## Defect formation energy and maximum shift of a host atom, computed for point defects in crystals that contain hafnium

Here are 11 point defects in crystals that contain hafnium, and for each one we've got the defect formation energy and maximum shift of a host atom, computed with PBE+D3(BJ) using VASP 6.6.1.

```
crystal       crystal structure                                                                                 defect  defect formation energy (eV)  max. shift of a host atom (Å)
HfO2                  CdI2 type                                                      Hf interstitial, cell of 28 atoms                          10.8                            2.1
Hf2Te3Se                   P3m1                                   Hf vacancy (next to 3 Se and 3 Te), cell of 23 atoms                           3.8                            1.8
Hf4Te5Se3                  P3m1                                                      Se interstitial, cell of 37 atoms                           1.6                            1.2
HfPt2Se6                  P-3m1                                                           Pt vacancy, cell of 35 atoms                           3.2                            0.7
Hf2TiTa2Se10               P3m1                                            Se vacancy (site 9 of 10), cell of 44 atoms                           2.7                            0.4
HfPtSe3S                     Pm                                                           Hf vacancy, cell of 23 atoms                           6.7                            0.3
HfSnSe3S                   P3m1                                                           Hf vacancy, cell of 23 atoms                           7.0                            0.1
HfSnSe2S2                  P3m1                                      Sn-on-S antisite (next to 3 Sn), cell of 24 atoms                           1.9                            0.1
ZrHf3Se3S5                   Pm                                              S vacancy (site 4 of 5), cell of 23 atoms                           4.3                            0.1
ZrHfSe4                   P-3m1  Se vacancy (next to 3 Hf), +1.5% biaxial strain in the (0001) plane, cell of 23 atoms                           3.9                            0.1
HfSeS                      P3m1                                                      Cu interstitial, cell of 37 atoms                           0.4                            0.0
```

The highest defect formation energy in the table belongs to the Hf interstitial in HfO2, at 10.8 eV, and the lowest to the Cu interstitial in HfSeS, at 0.4 eV. There's no obvious trend connecting maximum shift of a host atom with defect formation energy in these data.